### Calculated band gaps of crystals of space group Pm that contain arsenic

For 20 crystals of space group Pm that contain arsenic, band gaps were calculated with r2SCAN in GPAW 26.7.0 and are tabulated below. Prior to these runs, each structure was relaxed with PBEsol. Unlike the other columns, the mean atomic mass follows from the formula alone.

| crystal | mean atomic mass (u) | band gap (eV) |
|---|---|---|
| Hg2BiSbAs2 | 147 | 0.000 |
| GaIn2SbAsP | 88 | 0.000 |
| Ga2Sb2As3P | 80 | 1.002 |
| AlGa3Sb2As2 | 79 | 0.744 |
| Ga2In2As3P | 78 | 0.592 |
| Ga3SbAsP | 73 | 0.614 |
| Mg4CdHgAs4 | 71 | 0.542 |
| Ga6In6SbAs2P9 | 69 | 0.786 |
| Cu4BiAs3S4 | 68 | 0.000 |
| Ga5InAs3P3 | 65 | 1.313 |
| Cu4BiAs2PS4 | 64 | 0.000 |
| Al3Ga3Sb2As2P2 | 62 | 1.004 |
| AlGa7As5P3 | 61 | 1.534 |
| Al2Ga2InAs3P2 | 59 | 1.254 |
| AlGa2As2P | 58 | 1.540 |
| Mg4ZnCdAs4 | 57 | 1.021 |
| Al4SbAs2P | 51 | 1.019 |
| Al2GaInAsP3 | 51 | 1.516 |
| AlGaAsP | 51 | 1.720 |
| Al2Ga2AsP3 | 45 | 1.603 |

Crystals that contain bismuth (3 in all) average 0.000 eV in band gap, against 1.047 eV for the remaining ones. Where the band gap is larger, the mean atomic mass is usually lower. One case against the tendency is Ga2Sb2As3P versus Cu4BiAs2PS4: band gap 1.002 eV against 0.000 eV, but mean atomic mass 80 u against 64 u, so the mean atomic mass of Ga2Sb2As3P is higher.